Calculations with PBEsol in VASP gave the formation energy and volume per atom for 11 crystals of space group P4/mmm, which are tabulated below. The mean atomic mass was not a result of the calculations but followed from the chemical formula.

| crystal | formation energy (eV/atom) | volume per atom (Å³) | mean atomic mass (u) |
|---|---|---|---|
| SrMg2Pb | -0.117 | 29.557 | 86 |
| CaGe2Sn | -0.330 | 21.593 | 76 |
| ZrVC2 | -0.505 | 10.840 | 42 |
| BaFe2SnO6 | -1.612 | 11.220 | 46 |
| Cs2NaInI6 | -1.207 | 43.483 | 117 |
| AlCdNi6C2 | -0.167 | 10.691 | 52 |
| NaCuO | -0.905 | 14.008 | 34 |
| Mg4GeC | 0.115 | 17.276 | 30 |
| CaSn2Pb | -0.426 | 26.835 | 121 |
| LiCu4Bi2P | 0.027 | 20.431 | 89 |
| CuAg | 0.095 | 14.055 | 86 |

The extremes of the volume per atom were 43.483 Å³ for Cs2NaInI6 and 10.691 Å³ for AlCdNi6C2. A larger volume per atom was, as a rule, accompanied by a higher mean atomic mass. One deviation concerned Mg4GeC and AlCdNi6C2. Although Mg4GeC had the larger volume per atom, with 17.276 Å³ against 10.691 Å³, its mean atomic mass (30 u) was lower than that of AlCdNi6C2 (52 u).